Table of density of states near the Fermi level, defect formation energy and maximum shift of a host atom for carbon interstitials

The table below gives the density of states near the Fermi level, defect formation energy and maximum shift of a host atom of 10 carbon interstitials, all calculated with r2SCAN in the unnamed plane-wave code.

| crystal | crystal structure | defect | DOS within 0.4 eV of the Fermi level (states/eV per atom) | defect formation energy (eV) | max. shift of a host atom (Å) |
|---|---|---|---|---|---|
| WSi2 | I4/mmm | C interstitial, cell of 28 atoms | 0.134 | 4.875 | 0.229 |
| Ti3WC4 | R-3m | C interstitial, cell of 33 atoms | 0.267 | 4.961 | 0.479 |
| Ti2HgC2 | P4mm | C interstitial, cell of 41 atoms | 0.307 | 1.949 | 0.472 |
| Ta2BP | R-3m | C interstitial, cell of 29 atoms | 0.331 | 2.904 | 0.718 |
| BaSi2 | CdI2 type | C interstitial, cell of 28 atoms | 0.337 | 2.272 | 0.358 |
| TiSi | Pnma | C interstitial, cell of 33 atoms | 0.398 | 1.685 | 0.171 |
| ThZn4 | I4/mmm | C interstitial, −1.5% biaxial strain in the (001) plane, cell of 26 atoms | 0.438 | 1.433 | 0.243 |
| Nb10Si6C | P-31m | C interstitial, cell of 35 atoms | 0.461 | −0.437 | 0.130 |
| TiMo6 | C2/m | C interstitial, cell of 29 atoms | 0.577 | 0.696 | 0.357 |
| LaY | R3m | C interstitial, cell of 25 atoms | 1.427 | −0.750 | 0.136 |

The defect formation energy is highest for the C interstitial in Ti3WC4 and lowest for the C interstitial in LaY, the two values being 4.961 eV and −0.750 eV. There is a general tendency for the defect formation energy to be lower in crystals with a higher density of states near the Fermi level. The tendency does not hold for the C interstitial in Ti3WC4 and the C interstitial in WSi2. With a density of states near the Fermi level of 0.267 states/eV per atom, the C interstitial in Ti3WC4 exceeds the C interstitial in WSi2 (0.134 states/eV per atom), while its defect formation energy of 4.961 eV is higher than the 4.875 eV of the C interstitial in WSi2. The defects considered carry no charge, and their energies assume atoms are exchanged with the pure elements.